### Calculated shear modulus, elastic constant C11 and minimum direct gap across crystals of four elements

The table below lists the shear modulus, elastic constant C11 and minimum direct gap of 7 crystals of four elements, all calculated with HISS in the unnamed code.

```
crystal     structure  shear modulus (GPa)  C11 (GPa)  minimum direct gap (eV)
SiGeSn2O8       I-4m2                92.66     427.17                     5.17
Mg2AlAgSe4      I-42m                18.98      71.65                     3.42
TiMnIrGe        F-43m               152.04     431.74                     2.71
Mg2GaAgTe4      I-42m                15.96      55.94                     2.57
NaZn2AlTe4      I-42m                14.78      56.43                     2.49
ZrMnIrGe        F-43m               118.41     363.08                     2.20
HfMnIrGe        F-43m               127.04     377.16                     1.47
```

Crystals with a higher shear modulus tend to have a higher elastic constant C11 as well, though there are exceptions. Exceptions exist. Take Mg2GaAgTe4: its shear modulus, 15.96 GPa, is higher than that of NaZn2AlTe4, 14.78 GPa. Yet its elastic constant C11, 55.94 GPa, is lower than that of NaZn2AlTe4, 56.43 GPa. A mean shear modulus of 122.54 GPa applies to the 4 crystals that contain germanium, against 16.57 GPa for all other entries. These results do not show which of the crystals can be made, and some of them have only ever existed on paper.